For 14 crystals with the antifluorite structure I calculated elastic constant C12, density, elastic constant C11 and lattice parameter a with PET-OMAD-S. The runs were done in UPET 0.3.1, and the results are in the table.

```
crystal  C12 (GPa)  density (g/cm³)  C11 (GPa)  a (Å)
Ir2P        148.37            16.27      574.0  5.536
Ag2Pt       121.20            11.63      115.3  6.168
Ga2Pt       112.10            10.71      147.6  5.919
Al2Pt       108.89             8.07      181.5  5.895
Al2Pd        97.45             5.21      170.7  5.890
Ag2O         91.39             8.60      134.9  5.635
Hg2Ge        59.84            11.09       54.0  6.572
In2Sn        34.97             6.44       30.0  7.107
Mg2Ge        25.05             3.13       95.6  6.359
Ca2Si        21.41             2.02       82.8  7.085
K2O          14.32             2.46       63.1  6.332
Na2Se        13.82             2.66       42.2  6.783
K2Se         10.27             2.37       27.6  7.612
Rb2Se        10.01             3.30       23.2  7.951
```

- Crystals with a higher elastic constant C12 tend to have a higher density as well, though not without exceptions.
- The tendency breaks for Ca2Si and Rb2Se. Although the elastic constant C12 of Ca2Si (21.41 GPa) is higher than that of Rb2Se (10.01 GPa), the density of Ca2Si (2.02 g/cm³) is lower than that of Rb2Se (3.30 g/cm³).
- Density ranges from 2.02 g/cm³ for Ca2Si to 16.27 g/cm³ for Ir2P.